Listed below are the calculated mean nearest-neighbour distance, ionisation energy and band gap of 11 films that contain sulfur. All values come from PBEsol calculations carried out in VASP.

| crystal | crystal structure | film | mean nearest-neighbour distance (Å) | ionisation energy (eV) | band gap (eV) |
|---|---|---|---|---|---|
| PbSnS2(110) | P4/mmm | 11.7 Å | 2.63 | 4.24 | 0.95 |
| Si5S2O8(100) | – | 10 Å, S at the surface | 1.81 | 4.39 | 0.58 |
| CdSiCS(11-20) | P3m1 | 8.3 Å | 2.03 | 4.67 | 0.63 |
| KSbS2(001) | C2/c | 5.8 Å | 2.59 | 4.86 | 1.28 |
| Zn5TeSeS3(100) | Imm2 | 7.9 Å | 2.33 | 5.16 | 1.50 |
| CdHgS2(10-10) | P6_3mc | 7.2 Å | 2.44 | 5.68 | 0.80 |
| ZnGaPS(11-20) | R3m | 5.7 Å | 2.30 | 5.69 | 1.13 |
| ZnCd3Se2S2(11-20) | R3m | 4.1 Å | 2.42 | 5.91 | 2.13 |
| ZnS(110) | zinc blende | 15.2 Å | 2.29 | 6.03 | 2.29 |
| CdZnS2(11-20) | P3m1 | 9.8 Å | 2.36 | 6.03 | 1.96 |
| KNa2SbS4(001) | I-42m | 7.8 Å | 2.58 | 6.22 | 2.37 |

The band gap ranges from 0.58 eV for Si5S2O8(100) to 2.37 eV for KNa2SbS4(001). The table shows a tendency for the ionisation energy to be higher in crystals whose band gap is larger. The tendency does not hold for every pair. For PbSnS2(110), the band gap is larger than for CdSiCS(11-20) (0.95 eV and 0.63 eV), but the ionisation energy is lower (4.24 eV and 4.67 eV). For the 5 crystals that contain zinc, the band gap averages 1.80 eV. The other crystals average 1.10 eV.